Below are calculated volume per atom and density for 12 crystals of space group Cmcm. The values come from EAM calculations run in LAMMPS. No calculation is involved in the mean atomic mass. It is fixed by the formula.

| crystal | volume per atom (Å³) | mean atomic mass (u) | density (g/cm³) |
|---|---|---|---|
| Mg | 23.1 | 24.30 | 1.748 |
| MgAl2 | 18.5 | 26.09 | 2.338 |
| MgAg2 | 18.7 | 80.02 | 7.108 |
| Fe2CoCu | 11.7 | 58.54 | 8.306 |
| Ti2Pd3 | 16.3 | 83.00 | 8.452 |
| Ni | 11.4 | 58.69 | 8.518 |
| Cu | 12.4 | 63.55 | 8.536 |
| Pd | 15.2 | 106.42 | 11.619 |
| Fe2CoPt | 11.6 | 91.43 | 13.082 |
| AuPd2 | 15.5 | 136.60 | 14.672 |
| Au2Pd | 16.2 | 166.79 | 17.084 |
| Au2Pt | 16.3 | 196.34 | 20.053 |

Across the table, mean atomic mass and density largely rise together. MgAg2 and Ni do not follow this: MgAg2 has the higher mean atomic mass (80.02 u against 58.69 u), but its density is lower (7.108 g/cm³ against 8.518 g/cm³). Despite heavier atoms, MgAg2 is less dense than Ni. The volume per atom accounts for this: 18.7 Å³ for MgAg2, 11.4 Å³ for Ni. Ti2Pd3 versus Cu is a further counterexample: the mean atomic mass is higher for Ti2Pd3 (83.00 u against 63.55 u), whereas the density is lower for Ti2Pd3 (8.452 g/cm³ against 8.536 g/cm³).